Films that contain oxygen, computed surface energy and mean nearest-neighbour distance

Below are surface energy and mean nearest-neighbour distance of 17 films that contain oxygen. The values come from SevenNet-l3i5 calculations run in SevenNet.

```
crystal	crystal structure	film	surface energy (J/m²)	mean nearest-neighbour distance (Å)
KGdSeO(11-20)	R3m	5.8 Å	0.424	2.48
Ca3Cu2Cl2O4(101)	I4/mmm	11.5 Å	0.747	2.23
LaYO3(11-20)	P3m1	7.6 Å	0.943	2.23
LaLuY2O6(11-20)	P3m1	3.7 Å	0.970	2.15
SnO2(001)	Fd-3m	6.7 Å	0.817	2.09
MgO(110)	rock salt	4.5 Å	2.180	2.09
HfWO4(100)	Cmmm	10.2 Å	1.137	2.03
ZnO(110)	rock salt	6.1 Å	1.260	2.02
Hf2In2O7(010)	C2/m	13.5 Å	0.835	2.00
Li2NbBiO6(11-20)	R-3	10.4 Å	0.802	1.97
ZrTiO4(100)	I-4m2	7.8 Å	0.589	1.92
TaGaO4(001)	P2/c	9.9 Å	1.267	1.91
HfSiO4(001)	P2_1/c	10.0 Å	1.033	1.79
ZrSiO4(001)	I4_1/a	8.0 Å	0.898	1.75
ScPO4(110)	I4_1/amd	7.0 Å	0.786	1.66
ZnBeO2(11-20)	P3m1	5.9 Å	0.464	1.65
SiO2(0001)	P3_121	7.3 Å	2.193	1.59
```

Within these crystals, mean nearest-neighbour distance says little about surface energy. At the top of the mean nearest-neighbour distance range is KGdSeO(11-20) with 2.48 Å. At the bottom is SiO2(0001) with 1.59 Å.